Calculations with PET-OMAD-S, run in UPET, supplied the lattice thermal conductivity at 300 K, lattice parameter a and bulk modulus of the 6 crystals with the rock-salt structure collected in the table below.

\begin{tabular}{lrrr}
\hline
crystal & lattice thermal conductivity at 300 K (W/(m K)) & a (Å) & bulk modulus (GPa) \\
\hline
SrSe & 12.8 & 6.197 & 40 \\
SrS & 10.2 & 5.970 & 51 \\
MgS & 17.4 & 5.178 & 71 \\
CaS & 24.4 & 5.633 & 62 \\
BaSe & 6.0 & 6.561 & 39 \\
NaF & 12.6 & 4.648 & 46 \\
\hline
\end{tabular}

Broadly speaking, a higher bulk modulus goes hand in hand with a higher lattice thermal conductivity at 300 K in this table. Not every crystal follows suit. Although SrS exceeds SrSe in bulk modulus, with 51 GPa against 40 GPa, its lattice thermal conductivity at 300 K of 10.2 W/(m K) is lower than that of SrSe, which is 12.8 W/(m K). At one end of the range stands MgS, whose bulk modulus of 71 GPa is the highest here. At the other end is BaSe, with 39 GPa.